### Density and volume per atom of crystals of three elements

For 15 crystals of three elements, the table reports the density and volume per atom. These are calculated values: the unnamed code was used with HISS throughout. The column with the mean atomic mass is derived from the formula of each crystal rather than calculated.

| crystal | structure | density (g/cm³) | mean atomic mass (u) | volume per atom (Å³) |
|---|---|---|---|---|
| SrCuO2 | P4/mmm | 5.84 | 45.79 | 13.014 |
| BaNiS3 | P6_3/mmc | 4.52 | 58.44 | 21.465 |
| Ru2SiGe | P2_1 | 9.49 | 75.71 | 13.242 |
| LiNbO3 | R3c | 4.73 | 29.57 | 10.389 |
| TiAlCu2 | P4/mmm | 6.09 | 50.49 | 13.758 |
| Cd8Cu3Pt | Pm-3m | 8.49 | 107.08 | 20.933 |
| MgZn7Si4 | P-43m | 4.73 | 49.53 | 17.371 |
| ScAl3N4 | Amm2 | 3.25 | 22.74 | 11.633 |
| HfNb5B4 | P4/m | 8.93 | 68.63 | 12.756 |
| B2AsP | P-4m2 | 4.27 | 31.88 | 12.396 |
| HfCdN2 | P3m1 | 9.84 | 79.73 | 13.458 |
| HfTaSi | Fmmm | 12.64 | 129.17 | 16.972 |
| Cu4AuSn | C2 | 10.88 | 94.98 | 14.492 |
| NiWS4 | P2/c | 6.40 | 61.80 | 16.033 |
| ScNbO4 | P2/c | 4.88 | 33.64 | 11.451 |

The largest volume per atom in the table belongs to BaNiS3, at 21.465 Å³. The smallest belongs to LiNbO3, at 10.389 Å³. The mean atomic mass and the volume per atom tend to go together in this table: a higher mean atomic mass usually comes with a larger volume per atom. Compare Ru2SiGe with MgZn7Si4. Although Ru2SiGe has the higher mean atomic mass (75.71 u, against 49.53 u for MgZn7Si4), its volume per atom of 13.242 Å³ is smaller than the 17.371 Å³ of MgZn7Si4.